# Listing of maximum zone-centre phonon frequency without LO shift and bulk modulus for crystals of space group R3m

The maximum zone-centre phonon frequency without LO shift and bulk modulus of 10 crystals of space group R3m follow, all computed in UPET 0.3.1 with PET-OMat-S.

```
crystal     max. phonon at Γ, no LO shift (cm⁻¹)  bulk modulus (GPa)
KVSe2                                     229.00               42.27
CdSnTe3                                   149.06               42.48
Al4HgAs4Se                                378.83               61.57
TiAl2Cu                                   334.14              101.18
Al5NiPt                                   338.86              107.70
Cu3Pd3Sn2                                 195.23              127.61
ScTaPd2Si2                                302.30              140.14
Hf2TiNb2N5                                540.76              261.81
HfNbW2C3                                  677.86              263.59
ZrTa2Nb2N5                                525.12              279.23
```

Of all entries, KVSe2 shows the lowest bulk modulus, 42.27 GPa, and ZrTa2Nb2N5 the highest bulk modulus, 279.23 GPa. Across the table, bulk moduli and maximum zone-centre phonon frequencies without LO shift mostly rise together. Compare Cu3Pd3Sn2 with Al4HgAs4Se: the bulk modulus of Cu3Pd3Sn2 is higher at 127.61 GPa (against 61.57 GPa), but its maximum zone-centre phonon frequency without LO shift of 195.23 cm⁻¹ is lower than the 378.83 cm⁻¹ of Al4HgAs4Se. Averaged over the 3 crystals that contain niobium, the bulk modulus is 268.21 GPa. The others average 88.99 GPa.